**Survey of lattice parameter a and minimum direct gap across crystals of space group I-4m2 that contain sulfur**

The table below lists the lattice parameter a and minimum direct gap of 9 crystals of space group I-4m2 that contain sulfur, calculated with optB88-vdW in SIESTA 5.4.2.

```
crystal     a (Å)  minimum direct gap (eV)
Mg3Se2S     4.185                     2.83
Mg5TeSe2S2  4.268                     2.18
MgZn2Se2S   4.036                     1.97
Zn5SeS4     3.909                     1.81
Zn2CdSe2S   4.046                     1.09
Zn5TeSe2S2  4.075                     0.98
Cd3Se2S     4.316                     0.64
Zn2HgSe2S   4.014                     0.46
Cd5TeSe2S2  4.377                     0.41
```

The largest lattice parameter a in the table belongs to Cd5TeSe2S2, with 4.377 Å. At the other end of the range lies Zn5SeS4, with 3.909 Å. No clear relation between lattice parameter a and minimum direct gap is apparent in this table. Crystals that contain zinc, 5 in number, show a mean lattice parameter a of 4.016 Å, while the others show 4.287 Å.